Calculated degree of spin polarisation near the Fermi level, formation energy and mean nearest-neighbour distance of crystals that contain iron

This table contains 15 crystals that contain iron. Their degree of spin polarisation near the Fermi level, formation energy and mean nearest-neighbour distance were not taken from experiment but calculated with PBE in the unnamed code.

```
crystal	degree of spin polarisation (%)	formation energy (eV/atom)	mean nearest-neighbour distance (Å)
Fe3RuN (C2)	28.7	0.22	1.9023
SrZrFe2O6 (P4/mmm)	64.2	-1.94	2.0274
Cr3FeC4 (Pmmm)	1.0	0.19	2.0304
AlFe6SbN2 (Fm-3m)	42.9	-0.07	2.0846
Ba2FeMoO6 (Fm-3m)	100.0	-2.29	2.1570
MnFeGe2 (P2_1)	63.6	-0.10	2.3891
FeMoPbP (Pm)	30.7	0.04	2.4162
FeMoBiP (Pm)	7.4	0.04	2.4409
MnFe2Co (Imm2)	32.2	0.05	2.4506
MnFeCo2Ni4 (Pmm2)	29.7	-0.05	2.4854
AlFe3 (Fm-3m)	48.3	-0.19	2.4856
Fe2CoNi5 (Pmmm)	51.4	-0.08	2.4876
Mn3FeNi3Pt (P-4m2)	7.1	-0.06	2.5680
FeGe3Te2SeS (Pm)	91.5	-0.03	2.6152
Fe3Pt (Cu3Au type)	62.8	-0.07	2.6407
```

At the upper end of the range of degree of spin polarisation near the Fermi level lies Ba2FeMoO6 with 100.0 %. At the lower end lies Cr3FeC4 with 1.0 %. Crystals with a higher formation energy tend to have a lower degree of spin polarisation near the Fermi level. One deviation is found for MnFe2Co and Mn3FeNi3Pt. The formation energy is 0.05 eV/atom for MnFe2Co and -0.06 eV/atom for Mn3FeNi3Pt, while the degree of spin polarisation near the Fermi level is 32.2 % and 7.1 %, so the degree of spin polarisation near the Fermi level of MnFe2Co is higher despite its higher formation energy. Another exception is given by FeGe3Te2SeS and AlFe3. Although the formation energy of FeGe3Te2SeS is higher than that of AlFe3 (-0.03 eV/atom against -0.19 eV/atom), the degree of spin polarisation near the Fermi level of FeGe3Te2SeS is higher (91.5 % against 48.3 %).